Listed below are 7 crystals of space group Fddd that contain silicon together with their maximum zone-centre phonon frequency without LO shift, lattice parameter b and minimum optical phonon frequency, as calculated in MACE at the MACE-MPA-0 level. The mean atomic mass is simply read off from the formula of each crystal, not obtained from the calculations.

| crystal | max. phonon at Γ, no LO shift (cm⁻¹) | b (Å) | mean atomic mass (u) | min. optical phonon at Γ (cm⁻¹) |
|---|---|---|---|---|
| ZrSi2 | 281.73 | 8.554 | 49.1 | 134 |
| HfSi2 | 285.19 | 8.568 | 78.2 | 100 |
| TaSi2 | 352.40 | 8.267 | 79.0 | 130 |
| NbSi2 | 357.50 | 8.317 | 49.7 | 176 |
| TiSi2 | 374.84 | 8.184 | 34.7 | 182 |
| WSi2 | 394.31 | 8.028 | 80.0 | 129 |
| VSi2 | 421.58 | 7.916 | 35.7 | 201 |

- The lattice parameter b and the maximum zone-centre phonon frequency without LO shift tend to move in opposite directions: a larger lattice parameter b mostly goes with a lower maximum zone-centre phonon frequency without LO shift.
- The trend does not hold for HfSi2 and ZrSi2. Although the lattice parameter b of HfSi2 is larger (8.568 Å against 8.554 Å), its maximum zone-centre phonon frequency without LO shift of 285.19 cm⁻¹ is higher than the 281.73 cm⁻¹ of ZrSi2.
- Down the group the lattice parameter b does not move monotonically: VSi2 7.916 Å, NbSi2 8.317 Å, TaSi2 8.267 Å.
- The largest lattice parameter b in the table belongs to HfSi2, at 8.568 Å, and the smallest to VSi2, at 7.916 Å.